# Results for crystals that contain tellurium: refractive index, density and volume per atom

The table lists refractive index, density and volume per atom for 6 crystals that contain tellurium, calculated with PBEsol in VASP. The mean atomic mass is not a calculated result. It follows from the formula.

\begin{tabular}{lrrrr}
\hline
crystal & long-wavelength refractive index & mean atomic mass (u) & density (g/cm³) & volume per atom (Å³) \\
\hline
Ba4Te3S (Pm-3m) & 2.4 & 120.52 & 5.1 & 39.6 \\
Ba2TeS (P4/mmm) & 2.4 & 108.58 & 4.9 & 37.2 \\
Ba4TeS3 (Pm-3m) & 2.3 & 96.64 & 4.6 & 34.5 \\
MgCdTe2 (Pmc2\_1) & 2.6 & 97.98 & 4.8 & 33.8 \\
K4Li4Te3S (I4mm) & 2.1 & 49.92 & 3.0 & 27.3 \\
Li8Te3O (Pm-3m) & 2.3 & 37.86 & 3.5 & 18.1 \\
\hline
\end{tabular}

A larger volume per atom mostly goes with a higher mean atomic mass. Exceptions exist, among them Ba4TeS3 and MgCdTe2. The volume per atom of Ba4TeS3 is larger (34.5 Å³ versus 33.8 Å³), while its mean atomic mass is lower (96.64 u versus 97.98 u).